For 15 films with (110) faces that contain platinum, the mean nearest-neighbour distance, surface energy and density of states near the Fermi level were calculated with r2SCAN, using the unnamed code, and the results are collected in the following table.

```
crystal,crystal structure,film,mean nearest-neighbour distance (Å),surface energy (J/m²),DOS within 0.2 eV of the Fermi level (states/eV per atom)
Pt5Rh(110),P4/mmm,5.8 Å,2.7050,2.15,1.66
MgNbPt2(110),P4/mmm,8.1 Å,2.7599,2.08,0.71
Pt(110),fcc,6.9 Å,2.6423,2.05,1.68
PdPt2(110),I4/mmm,7.8 Å,2.7272,1.94,1.67
Mg2TaPt3(110),P4/mmm,8.1 Å,2.7070,1.90,0.55
Al5Ni2PtRu2(110),P4/mmm,8.5 Å,2.4823,1.83,0.44
Hf2CuPt(110),P4/mmm,4.7 Å,2.6538,1.77,1.12
NiPtSi2(110),Pmc2_1,8.8 Å,2.2965,1.43,0.35
LaPt2Si2(110),P4/nmm,6.4 Å,2.5628,1.34,0.58
ScInPdPt(110),F-43m,6.9 Å,2.7375,1.24,0.52
ZnCuAgPt(110),Pmm2,11.2 Å,2.6005,1.19,0.36
Y2ZnPt(110),P4/mmm,7.5 Å,2.9562,1.18,0.68
YPt2Ge2(110),P4/nmm,8.4 Å,2.5727,1.09,0.34
Li2PtSb(110),F-43m,4.5 Å,2.5885,0.62,0.37
PtS2(110),Pa-3,10.3 Å,2.2717,0.28,0.52
```

Within this set, the highest density of states near the Fermi level belongs to Pt(110) (1.68 states/eV per atom), while the lowest density of states near the Fermi level is found for YPt2Ge2(110) (0.34 states/eV per atom). A higher density of states near the Fermi level is, for the most part, accompanied by a higher surface energy. One departure concerns Y2ZnPt(110) and Al5Ni2PtRu2(110). With a density of states near the Fermi level of 0.68 states/eV per atom, Y2ZnPt(110) exceeds Al5Ni2PtRu2(110) (0.44 states/eV per atom), while its surface energy, at 1.18 J/m², is lower than that of Al5Ni2PtRu2(110), at 1.83 J/m².